Listed here are 7 crystals of three elements together with their density and maximum zone-centre phonon frequency without LO shift, which were computed with PBEsol using ABINIT 10.8.3. The mean atomic mass needs no calculation of the crystal and is obtained from the formula alone.

```
crystal         structure  mean atomic mass (u)  density (g/cm³)  max. phonon at Γ, no LO shift (cm⁻¹)
LiAgSe       half-Heusler                 64.59             5.62                                 236.7
ZrCoAs       half-Heusler                 75.03             7.78                                 258.5
BaAlGa              P-6m2                 78.01             4.48                                 269.0
YScN2              P4/mmm                 40.47             5.24                                 527.2
CaTiO3   cubic perovskite                 27.19             3.99                                 588.5
SnSiO4              F-43m                 35.13             2.60                                1082.8
Rb2PdC2             P-3m1                 60.28             3.88                                1824.8
```

At one end of the range stands ZrCoAs, whose density of 7.78 g/cm³ is the highest in the table, and at the other end SnSiO4, with 2.60 g/cm³. The density and the maximum zone-centre phonon frequency without LO shift tend to move in opposite directions: where the density is higher, the maximum zone-centre phonon frequency without LO shift is mostly lower. ZrCoAs and LiAgSe go against this: ZrCoAs has the higher density of the two (7.78 g/cm³ against 5.62 g/cm³), yet its maximum zone-centre phonon frequency without LO shift is higher (258.5 cm⁻¹ against 236.7 cm⁻¹).